For 7 films with (311) faces, surface energy and ionisation energy were computed at the r2SCAN level with the unnamed plane-wave code, as listed below.

```json
[
  {"crystal": "CaF2(311)", "crystal structure": "fluorite", "film": "6.5 Å", "surface energy (J/m²)": 1.0, "ionisation energy (eV)": 8.37},
  {"crystal": "SrF2(311)", "crystal structure": "fluorite", "film": "10.6 Å", "surface energy (J/m²)": 1.0, "ionisation energy (eV)": 7.23},
  {"crystal": "Cu2O(311)", "crystal structure": "Pn-3m", "film": "7.6 Å", "surface energy (J/m²)": 1.3, "ionisation energy (eV)": 5.27},
  {"crystal": "MoO2(311)", "crystal structure": "fluorite", "film": "8.9 Å", "surface energy (J/m²)": 2.1, "ionisation energy (eV)": 4.89},
  {"crystal": "Mg2Si(311)", "crystal structure": "antifluorite", "film": "17.2 Å", "surface energy (J/m²)": 1.3, "ionisation energy (eV)": 3.84},
  {"crystal": "Mg2Ge(311)", "crystal structure": "antifluorite", "film": "17.3 Å", "surface energy (J/m²)": 1.3, "ionisation energy (eV)": 3.81},
  {"crystal": "Li2O(311)", "crystal structure": "antifluorite", "film": "5.5 Å", "surface energy (J/m²)": 1.6, "ionisation energy (eV)": 3.78}
]
```

Crystals with a higher surface energy mostly have a lower ionisation energy. MoO2(311) and Mg2Ge(311) go against this: MoO2(311) has the higher surface energy (2.1 J/m² against 1.3 J/m²), yet its ionisation energy is higher, 4.89 eV against 3.81 eV. Of all entries, CaF2(311) reaches the highest ionisation energy (8.37 eV), while Li2O(311) has the lowest (3.78 eV).